### Computed formation energy, lattice parameter a and minimum direct gap for crystals of space group F-43m that contain arsenic

Using VASP, the formation energy, lattice parameter a and minimum direct gap were calculated at the PBEsol level for 8 crystals of space group F-43m that contain arsenic, and the values are summarised in the following table.

| crystal | formation energy (eV/atom) | a (Å) | minimum direct gap (eV) |
|---|---|---|---|
| BaNaCeAsO6 | -2.4278 | 8.13 | 1.7 |
| Li6AsClO5 | -1.9288 | 8.39 | 3.8 |
| CsRbAgAsCl6 | -1.2490 | 10.25 | 2.2 |
| Al2AsP | -0.4962 | 11.15 | 1.3 |
| GaAlAs2 | -0.3710 | 11.34 | 0.8 |
| Ga2AsP | -0.3494 | 11.10 | 1.0 |
| AlInAs2 | -0.2928 | 11.77 | 0.6 |
| Al2SbAs | -0.2325 | 11.86 | 0.5 |

Values of the lattice parameter a range from 8.13 Å for BaNaCeAsO6 to 11.86 Å for Al2SbAs. The lattice parameter a and the formation energy broadly increase together across the table. Al2AsP and Ga2AsP depart from this pattern: with 11.15 Å against 11.10 Å, Al2AsP has the larger lattice parameter a, yet its formation energy of -0.4962 eV/atom is lower than the -0.3494 eV/atom found for Ga2AsP. Separating the table into the 4 crystals that contain aluminium and the others gives mean lattice parameters a of 11.53 Å and 9.47 Å respectively.